Density, mean nearest-neighbour distance and band gap computed for crystals that contain thorium

Here are 7 crystals that contain thorium. For each I give the density, mean nearest-neighbour distance and band gap as I calculated them at the LAK level with VASP.

```
crystal    structure  density (g/cm³)  mean nearest-neighbour distance (Å)  band gap (eV)
ThAu            Cmcm           12.953                               3.1007           0.00
ThRh            Cmcm           11.363                               2.9082           0.00
ThO2        fluorite            9.705                               2.4481           4.95
ThHfSi2O8      I-4m2            6.729                               1.7401           5.25
ThSiO4      I4_1/amd            6.552                               1.7643           5.59
ThCs2F6        P-62m            5.815                               2.5003           6.78
ThK2F6         P-62m            4.985                               2.4138           7.05
```

There is a loose tendency for crystals with a higher density to have a smaller band gap.